Crystals that contain oxygen: minimum direct gap, minimum optical phonon frequency and effective hole mass

We consider 9 crystals that contain oxygen. Their minimum direct gap, minimum optical phonon frequency and effective hole mass, given in the table, are results of r2SCAN calculations carried out in the unnamed code.

```
crystal           minimum direct gap (eV)  min. optical phonon at Γ (cm⁻¹)  hole mass (mₑ)
Na2BiSbO4 (C2)                      1.525                               68           1.108
SnO2 (rutile)                       1.768                              119           1.426
K2BiSbO4 (C2)                       2.095                               64           1.593
BaTi2PbO6 (Pmm2)                    2.422                              −58           0.642
Cs2BiSbO4 (C2)                      2.667                               46           3.770
BaCaTi2O6 (Pmm2)                    2.781                              −52           1.270
Lu3NbO7 (Cmcm)                      3.175                              −91           3.188
La3NbO7 (Cmcm)                      3.490                              −51           2.122
Lu2ScAlO6 (C2/m)                    4.535                              −62           1.300
```

The largest minimum direct gap in the table belongs to Lu2ScAlO6 (4.535 eV), the smallest to Na2BiSbO4 (1.525 eV). A higher minimum optical phonon frequency is generally accompanied by a smaller minimum direct gap in this table. Consider, as a counterexample, La3NbO7 and BaTi2PbO6. The minimum optical phonon frequency is −51 cm⁻¹ for La3NbO7 and −58 cm⁻¹ for BaTi2PbO6, whereas the minimum direct gap is 3.490 eV and 2.422 eV, so the minimum direct gap of La3NbO7 is larger despite its higher minimum optical phonon frequency. Grouping the table, we obtain a mean minimum direct gap of 2.096 eV for the 3 crystals that contain antimony and of 3.029 eV for all others. In the table above, a negative frequency denotes an imaginary frequency. Its presence indicates that the structure is not stable in this form.